**Films that contain tantalum: work function, mean nearest-neighbour distance and density of states near the Fermi level**

The calculations used PBEsol in the unnamed plane-wave code and cover 12 films that contain tantalum. For each, the table gives the work function, mean nearest-neighbour distance and density of states near the Fermi level.

```json
[
  {"crystal": "TaSi3Ge2C2(11-20)", "crystal structure": "P3m1", "film": "8.4 Å", "work function (eV)": 4.649, "mean nearest-neighbour distance (Å)": 2.0344, "DOS within 0.2 eV of the Fermi level (states/eV per atom)": 0.30},
  {"crystal": "ZrTa2Si3C6(11-20)", "crystal structure": "–", "film": "10 Å, Zr at the surface", "work function (eV)": 3.065, "mean nearest-neighbour distance (Å)": 1.9177, "DOS within 0.2 eV of the Fermi level (states/eV per atom)": 0.32},
  {"crystal": "ZrTa2C3(11-20)", "crystal structure": "P-3m1", "film": "9.6 Å", "work function (eV)": 3.775, "mean nearest-neighbour distance (Å)": 2.1687, "DOS within 0.2 eV of the Fermi level (states/eV per atom)": 0.35},
  {"crystal": "Ta2AsP(11-20)", "crystal structure": "P-6m2", "film": "10.0 Å", "work function (eV)": 4.283, "mean nearest-neighbour distance (Å)": 2.5032, "DOS within 0.2 eV of the Fermi level (states/eV per atom)": 0.55},
  {"crystal": "TiTa2Si2(100)", "crystal structure": "P4/mbm", "film": "13.2 Å", "work function (eV)": 4.368, "mean nearest-neighbour distance (Å)": 2.5052, "DOS within 0.2 eV of the Fermi level (states/eV per atom)": 0.62},
  {"crystal": "Ta2N(10-10)", "crystal structure": "P-31m", "film": "9.1 Å", "work function (eV)": 4.069, "mean nearest-neighbour distance (Å)": 2.0909, "DOS within 0.2 eV of the Fermi level (states/eV per atom)": 0.68},
  {"crystal": "TaNb3S8(100)", "crystal structure": "Cmmm", "film": "8.5 Å", "work function (eV)": 5.233, "mean nearest-neighbour distance (Å)": 2.3517, "DOS within 0.2 eV of the Fermi level (states/eV per atom)": 0.71},
  {"crystal": "TaSi2(001)", "crystal structure": "I4/mmm", "film": "4.1 Å", "work function (eV)": 4.396, "mean nearest-neighbour distance (Å)": 2.5066, "DOS within 0.2 eV of the Fermi level (states/eV per atom)": 0.82},
  {"crystal": "Hf4Ta6C5(11-20)", "crystal structure": "–", "film": "8 Å, Hf at the surface", "work function (eV)": 3.279, "mean nearest-neighbour distance (Å)": 2.1366, "DOS within 0.2 eV of the Fermi level (states/eV per atom)": 0.88},
  {"crystal": "TaNb4Ru5(100)", "crystal structure": "C2/m", "film": "6.6 Å", "work function (eV)": 4.226, "mean nearest-neighbour distance (Å)": 2.5743, "DOS within 0.2 eV of the Fermi level (states/eV per atom)": 0.91},
  {"crystal": "Ta2NbSi2Ge4(001)", "crystal structure": "C222", "film": "6.7 Å", "work function (eV)": 4.286, "mean nearest-neighbour distance (Å)": 2.6302, "DOS within 0.2 eV of the Fermi level (states/eV per atom)": 1.00},
  {"crystal": "ZrTaCu(100)", "crystal structure": "I4mm", "film": "4.3 Å", "work function (eV)": 3.951, "mean nearest-neighbour distance (Å)": 2.6688, "DOS within 0.2 eV of the Fermi level (states/eV per atom)": 1.33}
]
```

The data give no clear sign that the mean nearest-neighbour distance depends on the work function. Across the table, the work function spans from 3.065 eV for ZrTa2Si3C6(11-20) up to 5.233 eV for TaNb3S8(100). Averaged over the 3 crystals that contain zirconium, the work function is 3.597 eV, against 4.310 eV for the rest.